Using PBE in GPAW, we obtain the Poisson's ratio and Drude plasma energy of 11 elemental crystals. The table below lists the results.

| crystal | structure | Poisson's ratio | Drude plasma energy (eV) |
|---|---|---|---|
| Fe | bcc | 0.3061 | 6.596 |
| K | bcc | 0.3504 | 4.196 |
| Co | fcc | 0.2935 | 7.435 |
| Ag | P6_3/mmc | 0.3625 | 8.794 |
| Rb | bcc | 0.3603 | 3.738 |
| Nb | bcc | 0.4120 | 9.100 |
| Ag | fcc | 0.3645 | 8.977 |
| Hf | hcp | 0.2819 | 4.135 |
| V | bcc | 0.4010 | 8.009 |
| Au | fcc | 0.4336 | 8.696 |
| Li | bcc | 0.3606 | 6.707 |

Where the Drude plasma energy is higher, the Poisson's ratio is mostly higher too. An exception is Co: its Drude plasma energy of 7.435 eV is higher than that of Rb (3.738 eV), while its Poisson's ratio of 0.2935 is lower than that of Rb (0.3603).

The same happens for Ag (P6_3/mmc) and V. Here Ag (P6_3/mmc) has the higher Drude plasma energy of the two, 8.794 eV against 8.009 eV for V, and yet its Poisson's ratio is lower, at 0.3625 compared with 0.4010. The Poisson's ratio ranges from 0.2819 for Hf to 0.4336 for Au.